Calculated values, CHGNet 0.3.0 in the chgnet package: density and mean nearest-neighbour distance for 11 crystals of space group R3m, one row per crystal. I took the mean atomic mass from the formula, not from the calculations.

| crystal | density (g/cm³) | mean nearest-neighbour distance (Å) | mean atomic mass (u) |
|---|---|---|---|
| CdHgTeS | 6.321 | 2.681 | 118.2 |
| GeTe | 6.122 | 2.987 | 100.1 |
| Zr3TiZn8 | 7.070 | 2.729 | 70.4 |
| Ga5As2P3 | 4.504 | 2.399 | 59.1 |
| Zn3SeS2 | 4.399 | 2.374 | 56.5 |
| In2O3 | 6.553 | 2.160 | 55.5 |
| Ga2O3 | 5.826 | 1.974 | 37.5 |
| AlBAsN | 4.030 | 1.807 | 31.7 |
| YSc2Al2N5 | 4.589 | 2.189 | 30.3 |
| Si3C | 2.837 | 2.011 | 24.1 |
| Al2O3 | 3.646 | 1.882 | 20.4 |

I see a tendency for the mean atomic mass to be higher where the mean nearest-neighbour distance is larger. YSc2Al2N5 and Ga2O3 do not fit the trend: mean nearest-neighbour distance 2.189 Å against 1.974 Å, yet mean atomic mass 30.3 u against 37.5 u, so the mean atomic mass of YSc2Al2N5 is lower. The same kind of break shows up for Si3C and AlBAsN. With 2.011 Å, Si3C has a larger mean nearest-neighbour distance than AlBAsN with 1.807 Å, but Si3C ends up with the lower mean atomic mass, 24.1 u versus 31.7 u. Down the group (Al2O3 1.882 Å, Ga2O3 1.974 Å, In2O3 2.160 Å) the mean nearest-neighbour distance climbs steadily, with no step going the other way.